**Band gaps of crystals that contain oxygen: calculated values**

Calculations with PBE+D3(BJ) in Quantum ESPRESSO gave the band gaps shown below for 8 crystals that contain oxygen. Before these calculations, all structures had been relaxed with PBE. Unlike the other columns, the mean atomic mass is fixed by the formula alone.

```
crystal    structure  mean atomic mass (u)  band gap (eV)
CuSeO4          Cmcm                  34.4           0.00
MgZn4CuO6       P3m1                  37.1           0.00
Cu2O           Pn-3m                  47.7           0.49
Mg5Zn3O8         R3m                  27.9           1.87
GeSnO4            Cc                  42.6           2.61
Mg2SO         P4/mmm                  24.2           3.07
GaPO4         P3_121                  27.4           4.45
LiAlO2          R-3m                  16.5           6.18
```

As a rule, the band gap is smaller for the crystals whose mean atomic mass is higher. The tendency does not hold for GeSnO4 and CuSeO4. Although GeSnO4 has the higher mean atomic mass, 42.6 u against 34.4 u, its band gap of 2.61 eV is larger than the 0.00 eV of CuSeO4. Mg5Zn3O8 and GaPO4 have nearly the same mean atomic mass (27.9 u and 27.4 u) but clearly different band gaps (1.87 eV and 4.45 eV).

Calculated with PBE+D3(BJ), band gaps usually come out below the measured values.